# Crystals of space group Cmcm, calculated mean nearest-neighbour distance, formation energy and density

Listed are 12 crystals of space group Cmcm with their mean nearest-neighbour distance, formation energy and density, all computed at the PBEsol level in SIESTA.

```
crystal  mean nearest-neighbour distance (Å)  formation energy (eV/atom)  density (g/cm³)
K4Sb3                                 3.2575                     -0.4708            3.159
LiBi2                                 3.2464                     -0.2080            8.595
Cu2AuSn                               2.6891                     -0.0301           11.756
MnGa6                                 2.5071                     -0.0584            7.266
RbAuO2                                2.2152                     -0.8342            6.074
KAuO2                                 2.1820                     -0.8325            5.800
AgAuO2                                2.1315                      0.0295            9.657
NaAuO2                                2.1154                     -0.7536            7.046
Na2SnO3                               2.0896                     -1.6545            3.896
CdSn2O5                               2.0813                     -1.5678            6.152
Al2O3                                 1.8801                     -2.9157            4.133
LaCN2F                                1.7806                     -1.8287            5.037
```

The density ranges from 3.159 g/cm³ for K4Sb3 to 11.756 g/cm³ for Cu2AuSn. The density mostly follows the formation energy, being higher in crystals whose formation energy is higher. Against this, K4Sb3 has a higher formation energy than CdSn2O5 (-0.4708 eV/atom against -1.5678 eV/atom) but a lower density (3.159 g/cm³ against 6.152 g/cm³). The 5 crystals that contain gold have a mean density of 8.067 g/cm³, the others one of 5.463 g/cm³.